Calculations with rev-vdW-DF2 in VASP give the density of states near the Fermi level and Fermi velocity of the 10 crystals of two elements shown in the table. These calculations start from structures relaxed with PBE. The mean atomic mass is not a result of the calculations. It follows directly from the chemical formula.

| crystal | structure | mean atomic mass (u) | DOS within 0.2 eV of the Fermi level (states/eV per atom) | mean Fermi velocity (×10⁵ m/s) |
|---|---|---|---|---|
| ZrIr3 | Cu3Au type | 167 | 0.71 | 5.0 |
| MnBi | NiAs type | 132 | 0.52 | 5.2 |
| TaPd3 | I4/mmm | 125 | 0.38 | 5.1 |
| Ge3Pb | R3m | 106 | 0.17 | 6.2 |
| TaGa3 | I4/mmm | 98 | 0.24 | 4.4 |
| CuSn | NiAs type | 91 | 0.33 | 11.1 |
| TaNi3 | I4/mmm | 89 | 0.38 | 4.3 |
| LaS | rock salt | 85 | 0.59 | 6.7 |
| MnNi | CsCl type | 57 | 0.78 | 3.5 |
| Al2Ga | Immm | 41 | 0.40 | 13.1 |

At one end of the Fermi velocity range stands Al2Ga with 13.1 ×10⁵ m/s. At the other end stands MnNi with 3.5 ×10⁵ m/s. Knowing the Fermi velocity of a crystal in this table says little about its density of states near the Fermi level. The Fermi velocity hardly separates ZrIr3 (5.0 ×10⁵ m/s) from TaPd3 (5.1 ×10⁵ m/s). The density of states near the Fermi level does: 0.71 states/eV per atom against 0.38 states/eV per atom.